What follows are the calculated formation energy and Fermi velocity of 11 crystals of space group R3m. The method was LDA, and the program was SIESTA 5.4.2. The mean atomic mass is not a computed result. It follows directly from each formula.

| crystal | mean atomic mass (u) | formation energy (eV/atom) | mean Fermi velocity (×10⁵ m/s) |
|---|---|---|---|
| GaBSbAs | 69.30 | 0.0568 | 9.2 |
| InAgSe2 | 95.16 | −0.2599 | 2.9 |
| TiMoC | 51.94 | −0.4883 | 2.7 |
| GeSnPbC | 102.64 | 0.8579 | 4.8 |
| SiPbBiSb | 141.51 | 0.2426 | 9.8 |
| CrCdTe2 | 104.90 | 0.1413 | 3.7 |
| GaCuO2 | 41.32 | −1.3193 | 1.9 |
| CrCdSe2 | 80.59 | −0.1499 | 3.1 |
| SiSn2C | 69.38 | 0.5948 | 3.8 |
| NaTiAsCl | 45.31 | −1.0685 | 2.6 |
| CrCdS2 | 57.13 | −0.4330 | 3.0 |

- The formation energy and the Fermi velocity mostly move together. A higher formation energy usually comes with a higher Fermi velocity.
- The tendency does not hold for GeSnPbC and SiPbBiSb. Of the two, GeSnPbC has the higher formation energy, at 0.8579 eV/atom compared with 0.2426 eV/atom. But its Fermi velocity of 4.8 ×10⁵ m/s is lower than the 9.8 ×10⁵ m/s of SiPbBiSb.
- Moving one element down its group yields the series CrCdS2 3.0 ×10⁵ m/s, CrCdSe2 3.1 ×10⁵ m/s, CrCdTe2 3.7 ×10⁵ m/s. The Fermi velocity goes up every time.